Included here are 9 films that contain niobium, each with its surface energy and mean nearest-neighbour distance. The calculations were carried out in MACE at the MACE-MPA-0 level.

<table>
<tr><th>crystal</th><th>crystal structure</th><th>film</th><th>surface energy (J/m²)</th><th>mean nearest-neighbour distance (Å)</th></tr>
<tr><td>NbMo2(10-10)</td><td>P-3m1</td><td>15.5 Å</td><td>3.0</td><td>2.6792</td></tr>
<tr><td>NbWMo(010)</td><td>Fmm2</td><td>4.5 Å</td><td>2.6</td><td>2.6092</td></tr>
<tr><td>NbNi3(100)</td><td>Pmmn</td><td>8.5 Å</td><td>2.2</td><td>2.5452</td></tr>
<tr><td>NbAs(100)</td><td>I4_1md</td><td>3.4 Å</td><td>1.6</td><td>2.5571</td></tr>
<tr><td>ScNbCo2Sb2(11-20)</td><td>R3m</td><td>8.3 Å</td><td>1.5</td><td>2.5020</td></tr>
<tr><td>NbInO4(001)</td><td>P2/c</td><td>7.7 Å</td><td>1.1</td><td>1.9635</td></tr>
<tr><td>NbS(11-20)</td><td>NiAs type</td><td>6.5 Å</td><td>0.9</td><td>2.4359</td></tr>
<tr><td>TiNbO4(100)</td><td>I-4m2</td><td>5.9 Å</td><td>0.8</td><td>1.9200</td></tr>
<tr><td>NbAlO4(010)</td><td>Cmmm</td><td>13.2 Å</td><td>0.4</td><td>1.9290</td></tr>
</table>

Of the crystals listed, NbAlO4(010) has the lowest surface energy (0.4 J/m²) and NbMo2(10-10) the highest (3.0 J/m²). In most cases, the entries with a higher surface energy are also those with a larger mean nearest-neighbour distance. The trend does not hold for NbNi3(100) and NbAs(100). Although NbNi3(100) has the higher surface energy of the two (2.2 J/m² versus 1.6 J/m²), its mean nearest-neighbour distance of 2.5452 Å is smaller than that of NbAs(100) (2.5571 Å). Splitting the table, the 3 crystals that contain oxygen average 0.8 J/m² in surface energy, and the remainder 2.0 J/m².